### Net spin moment per atom and density of states near the Fermi level of crystals of space group P2/m from calculation

Calculations with r2SCAN in VASP 6.6.1 supplied the net spin moment per atom and density of states near the Fermi level shown here for 10 crystals of space group P2/m. Relaxation of the structures had been done with PBEsol ahead of these runs. Mean atomic mass is not a calculated result but follows from the chemical formula.

| crystal | mean atomic mass (u) | net moment per atom (μB) | DOS within 0.2 eV of the Fermi level (states/eV per atom) |
|---|---|---|---|
| MnCr3S4 | 42.4 | 1.608 | 0.55 |
| Co2RhIr | 103.2 | 1.353 | 0.96 |
| FeNiPd2 | 81.8 | 1.142 | 0.72 |
| Ni5Pd | 66.6 | 0.670 | 1.24 |
| Co2CuAg3 | 84.2 | 0.605 | 0.69 |
| MnPdTe2Se2 | 95.8 | 0.496 | 0.48 |
| CoCuAg2 | 84.6 | 0.478 | 0.40 |
| NiCu | 61.1 | 0.247 | 0.71 |
| CoNiPd2O4 | 49.3 | 0.152 | 0.41 |
| CoAgAu2Sn4 | 129.4 | 0.099 | 0.39 |

Across the table, density of states near the Fermi level mostly increases along with net spin moment per atom, so a larger net spin moment per atom tends to mean a higher density of states near the Fermi level. Consider MnCr3S4 and Ni5Pd. Although the net spin moment per atom of MnCr3S4 is larger (1.608 μB against 0.670 μB), its density of states near the Fermi level is lower: 0.55 states/eV per atom against 1.24 states/eV per atom. Also against the trend: MnPdTe2Se2 has a larger net spin moment per atom than NiCu (0.496 μB vs. 0.247 μB) but a lower density of states near the Fermi level (0.48 states/eV per atom vs. 0.71 states/eV per atom). Among all entries, MnCr3S4 shows the largest net spin moment per atom (1.608 μB) and CoAgAu2Sn4 the smallest (0.099 μB).